Calculated with r2SCAN+rVV10 in the unnamed plane-wave code, the lattice parameter c, density, volume per atom and formation energy of 7 crystals of the WC type are set out below.

\begin{tabular}{lrrrr}
\hline
crystal & c (Å) & density (g/cm³) & volume per atom (Å³) & formation energy (eV/atom) \\
\hline
NbN & 2.87 & 8.2 & 10.8 & -1.41 \\
AlN & 2.56 & 3.9 & 8.8 & -0.81 \\
AlRh & 3.83 & 7.8 & 13.8 & -0.81 \\
ZrC & 2.93 & 6.3 & 13.5 & -0.31 \\
CoRh & 4.16 & 10.8 & 12.4 & 0.01 \\
AuPt & 4.80 & 20.2 & 16.1 & 0.05 \\
SnC & 3.02 & 7.6 & 14.3 & 1.59 \\
\hline
\end{tabular}

The lattice parameters c and volumes per atom broadly rise together: crystals with a larger lattice parameter c mostly show a larger volume per atom. One departure from the tendency involves CoRh and SnC. Although CoRh has the larger lattice parameter c of the two, at 4.16 Å against 3.02 Å, its volume per atom of 12.4 Å³ is smaller than the 14.3 Å³ of SnC. At 16.1 Å³, the volume per atom of AuPt is the largest in the table. The volume per atom of AlN, at 8.8 Å³, is the smallest.